**Crystals of space group Imm2: mean nearest-neighbour distance, minimum direct gap and density**

Here we look at 11 crystals of space group Imm2. Their mean nearest-neighbour distance, minimum direct gap and density were calculated with r2SCAN+rVV10, using VASP 6.6.1, and are collected in the table. The mean atomic mass is not a result of the calculations. It follows directly from the chemical formula.

```
crystal	mean atomic mass (u)	mean nearest-neighbour distance (Å)	minimum direct gap (eV)	density (g/cm³)
W3MoTe8	139.02	2.73	1.02	8.9
LaLuAl2O6	46.38	1.97	4.92	7.4
Mo2Te3S	101.13	2.62	0.73	7.0
YScInN3	48.45	2.30	1.97	6.2
WMo3Se2S6	68.50	2.42	1.18	6.1
YScGaN3	40.93	2.20	2.02	5.7
SiGe3	61.49	2.39	0.36	4.7
Al2GaSb3	81.49	2.66	1.39	4.7
Al2GaAs3	58.08	2.45	2.01	4.3
SiC	20.05	1.75	1.89	3.0
Al2GaP3	36.10	2.36	2.17	3.0
```

Crystals with a higher mean atomic mass mostly have a smaller minimum direct gap. A case that runs against it is LaLuAl2O6, whose mean atomic mass of 46.38 u exceeds the 20.05 u of SiC, while its minimum direct gap of 4.92 eV is larger than the value for SiC, 1.89 eV. A mean minimum direct gap of 2.62 eV is found for the 4 crystals that contain aluminium, and one of 1.31 eV for the rest.